# Calculated values of work function and surface energy across films that contain nickel

What follows is a table of work function and surface energy for 11 films that contain nickel, computed with VASP at the r2SCAN level.

\begin{tabular}{lrrrr}
\hline
crystal & crystal structure & film & work function (eV) & surface energy (J/m²) \\
\hline
La2Ni2Sn(100) & P4/mbm & 7.5 Å & 2.475 & 1.13 \\
KNi2Sb2P2(100) & Immm & 9.4 Å & 3.811 & 0.85 \\
LuNi2B2C(100) & I4/mmm & 6.9 Å & 4.285 & 2.49 \\
NiBi(11-20) & NiAs type & 10.3 Å & 4.323 & 0.83 \\
Ni2B(100) & I4/mcm & 4.9 Å & 4.340 & 2.84 \\
TiNiGe(010) & Pnma & 3.8 Å & 4.416 & 2.00 \\
NiRuGe2(010) & Pmn2\_1 & 11.2 Å & 4.512 & 2.43 \\
NiSb2(010) & Pnnm & 15.7 Å & 4.594 & 0.84 \\
FeNi(001) & Pmma & 4.3 Å & 4.661 & 2.06 \\
AlGaNi2(110) & Heusler & 4.1 Å & 4.857 & 1.59 \\
NiS(10-10) & NiAs type & 8.8 Å & 5.476 & 0.56 \\
\hline
\end{tabular}

No clear trend connects the work function with the surface energy here. Although the work function of LuNi2B2C(100) is close to that of NiBi(11-20), at 4.285 eV compared with 4.323 eV, the two crystals have clearly different surface energies, 2.49 J/m² for LuNi2B2C(100) and 0.83 J/m² for NiBi(11-20).